## Crystals of space group P-6m2 that contain silver, computed densities of states near the Fermi level

Below are densities of states near the Fermi level of 6 crystals of space group P-6m2 that contain silver. The values come from r2SCAN calculations run in VASP. Before this step, each structure was relaxed with PBEsol. Atomic masses were taken from the formulas. They are not calculation output.

```
crystal    mean atomic mass (u)  DOS within 0.2 eV of the Fermi level (states/eV per atom)
Ag4Bi3Sb                    148                                                       0.43
Ag6SeC                       92                                                       0.25
Al5CuAg4                     63                                                       0.24
Li2TaAgO4                    46                                                       0.18
Li2NbAgO4                    35                                                       0.18
Li2VAgO4                     30                                                       0.19
```

As a rule, the density of states near the Fermi level is higher in crystals whose mean atomic mass is higher. Li2TaAgO4 and Li2VAgO4 go against this tendency. Li2TaAgO4 has the higher mean atomic mass (46 u against 30 u), yet its density of states near the Fermi level is lower: 0.18 states/eV per atom against 0.19 states/eV per atom. For the 3 crystals that contain oxygen, the mean density of states near the Fermi level comes to 0.18 states/eV per atom. The other crystals give 0.31 states/eV per atom.

These calculations do not show whether every one of these crystals can be made. Some exist only on paper.